The maximum shift of a host atom and outward shift of the neighbours shown for the following 16 point defects in crystals that contain indium were obtained by calculation, with PBEsol as the method and Quantum ESPRESSO as the code.

```
crystal      crystal structure                                              defect  max. shift of a host atom (Å)  mean outward shift of neighbours (Å)
Al2InN3                   P3m1          Al vacancy (site 4 of 4), cell of 35 atoms                           0.36                                 0.329
AlGa2InO6                   Cm          Ga vacancy (site 1 of 2), cell of 29 atoms                           0.49                                 0.202
ScAlIn2O6                   R3                 In-on-Al antisite, cell of 40 atoms                           0.20                                 0.166
InTlN2                    P3m1   Tl-on-In antisite (site 2 of 2), cell of 32 atoms                           0.09                                 0.072
Al3InAs3P                 Amm2   P-on-Al antisite (next to 4 As), cell of 32 atoms                           0.09                                 0.048
Zr2InC                P6_3/mmc                 Zr-on-In antisite, cell of 32 atoms                           0.04                                 0.002
GaIn4As5                   R3m   As-on-In antisite (site 1 of 4), cell of 30 atoms                           0.03                                -0.024
GaInCdO4                   R3m          O vacancy (next to 3 Ga), cell of 27 atoms                           0.14                                -0.035
YIn3N4                   Pm-3m                  In-on-Y antisite, cell of 32 atoms                           0.04                                -0.040
RbIn6Au4                 P-6m2  Au-on-In antisite (11-fold site), cell of 33 atoms                           0.12                                -0.045
Sc2GaInO6                   R3   Ga-on-Sc antisite (site 1 of 2), cell of 40 atoms                           0.09                                -0.069
AlGaIn4N6                 P3m1           N vacancy (site 6 of 6), cell of 35 atoms                           0.15                                -0.097
Sc2Al2InN5                R-3m                 Al-on-In antisite, cell of 40 atoms                           0.13                                -0.124
In2AsP                      Cm          In vacancy (site 3 of 6), cell of 23 atoms                           0.40                                -0.296
InAs               zinc blende                        As vacancy, cell of 31 atoms                           0.31                                -0.307
Al3In3Sb4P2               P3m1           P vacancy (site 2 of 2), cell of 35 atoms                           0.69                                -0.329
```

At 0.69 Å, the maximum shift of a host atom of the P vacancy in Al3In3Sb4P2 is the largest in the set. At the other end is the As-on-In antisite in GaIn4As5, with 0.03 Å. Across these entries, the maximum shift of a host atom and the outward shift of the neighbours vary without an evident pattern between them. The 3 crystals that contain phosphorus have a mean maximum shift of a host atom of 0.39 Å, while the others have a mean of 0.17 Å.